The table below lists the defect formation energy and density of states near the Fermi level of 8 point defects in crystals that contain carbon, calculated with r2SCAN in the unnamed plane-wave code.

\begin{tabular}{lrrrr}
\hline
crystal & crystal structure & defect & defect formation energy (eV) & DOS within 0.4 eV of the Fermi level (states/eV per atom) \\
\hline
Ti4C3N & Pm-3m & N-on-C antisite, cell of 32 atoms & -1.9 & 0.24 \\
Si4Ge3C & P-43m & Ge-on-C antisite, cell of 32 atoms & -1.6 & 0.03 \\
NbWCN & Pmm2 & C vacancy, cell of 31 atoms & 3.1 & 0.20 \\
Zr5C3N2 & R-3m & N vacancy, cell of 39 atoms & 3.5 & 0.21 \\
WMoSi4C6 & P3m1 & C vacancy (site 2 of 6), cell of 47 atoms & 2.3 & 0.31 \\
HfNbC2 & P4/mmm & Nb vacancy, cell of 31 atoms & 6.0 & 0.23 \\
Si3C & Imm2 & Si vacancy (site 2 of 3), cell of 39 atoms & 1.6 & 0.13 \\
NbMo2CN2 & P3m1 & Mo vacancy (next to 6 N), cell of 23 atoms & 1.8 & 0.32 \\
\hline
\end{tabular}

Within this set, the density of states near the Fermi level does not follow the defect formation energy in any clear way. Of the crystals in the table, 3 contain silicon. Their mean density of states near the Fermi level is 0.16 states/eV per atom, against 0.24 states/eV per atom for the others. Defect energies here refer to neutral defects and to atoms exchanged with the pure elements.